### Table: surface energy, work function and density of states near the Fermi level of films that contain germanium

Calculations with PBEsol in GPAW gave the surface energy, work function and density of states near the Fermi level listed here. The table holds 11 films that contain germanium.

```
crystal,crystal structure,film,surface energy (J/m²),work function (eV),DOS within 0.2 eV of the Fermi level (states/eV per atom)
NiPd2IrGe2(001),P-4m2,12.7 Å,1.42,4.77,0.479
Mn2SiGe(100),P2_1,4.6 Å,1.87,4.48,0.663
VMoGe4(100),P2_1/m,6.3 Å,1.94,4.70,0.937
ZrTiSi2Ge2(100),C2,6.6 Å,1.74,4.16,0.584
LaPd2Ge2(100),I4/mmm,8.7 Å,1.32,4.02,0.628
Ti2Ni2SiGe(100),Pmn2_1,3.7 Å,2.26,4.47,0.916
PtIrSiGe(010),P2_1/m,7.2 Å,1.92,4.84,0.460
CrGeTe2(001),Pnnm,4.0 Å,0.34,4.29,0.306
TiSiGe(010),P2_1/c,4.9 Å,1.92,3.98,0.651
MnPdGe(10-10),P-62m,4.1 Å,1.56,4.48,0.574
Ni3Ge(111),Cu3Au type,6.1 Å,1.91,4.95,1.280
```

The work function ranges from 3.98 eV for TiSiGe(010) to 4.95 eV for Ni3Ge(111). Is surface energy related to work function in this table? Not in any clear way. Consider the 3 crystals that contain titanium. On average their work function is 4.20 eV. The remaining crystals average 4.57 eV.